**The mean nearest-neighbour distance, band gap, surface energy and ionisation energy of films that contain zinc**

We computed the mean nearest-neighbour distance, band gap, surface energy and ionisation energy of 10 films that contain zinc at the PBEsol level in Quantum ESPRESSO, and the table gathers the values.

| crystal | crystal structure | film | mean nearest-neighbour distance (Å) | band gap (eV) | surface energy (J/m²) | ionisation energy (eV) |
|---|---|---|---|---|---|---|
| ZnCd2Te3(110) | Cmc2_1 | 13.2 Å | 2.668 | 1.4 | 0.2 | 5.290 |
| MgZnTe2(11-20) | R3m | 4.4 Å | 2.606 | 2.6 | 0.3 | 5.676 |
| ZnTe(110) | zinc blende | 12.8 Å | 2.599 | 1.7 | 0.3 | 5.126 |
| Zn2Cd3S5(010) | Cm | 4.0 Å | 2.325 | 2.3 | 0.4 | 5.974 |
| Zn5TeS4(100) | I-4m2 | 7.8 Å | 2.307 | 1.4 | 0.4 | 5.043 |
| Zn4HgS5(11-20) | R3m | 7.7 Å | 2.291 | 1.8 | 0.4 | 5.955 |
| ZnSiP2(11-20) | R3m | 7.5 Å | 2.222 | 0.5 | 0.7 | 5.334 |
| SrZnNF(100) | P4/nmm | 3.7 Å | 2.185 | 1.0 | 0.7 | 3.101 |
| NaZnF3(001) | Pnma | 5.4 Å | 2.030 | 3.9 | 0.5 | 7.175 |
| MgZnO2(010) | Cm | 6.5 Å | 1.907 | 2.1 | 1.2 | 5.725 |

Looking at the mean nearest-neighbour distance, the largest value belongs to ZnCd2Te3(110) (2.668 Å) and the smallest to MgZnO2(010) (1.907 Å). Crystals with a higher surface energy tend to have a smaller mean nearest-neighbour distance, though not necessarily without exceptions. One departure concerns ZnSiP2(11-20) and NaZnF3(001). With 0.7 J/m², ZnSiP2(11-20) has a higher surface energy than NaZnF3(001) with 0.5 J/m², but its mean nearest-neighbour distance is larger: 2.222 Å compared with 2.030 Å.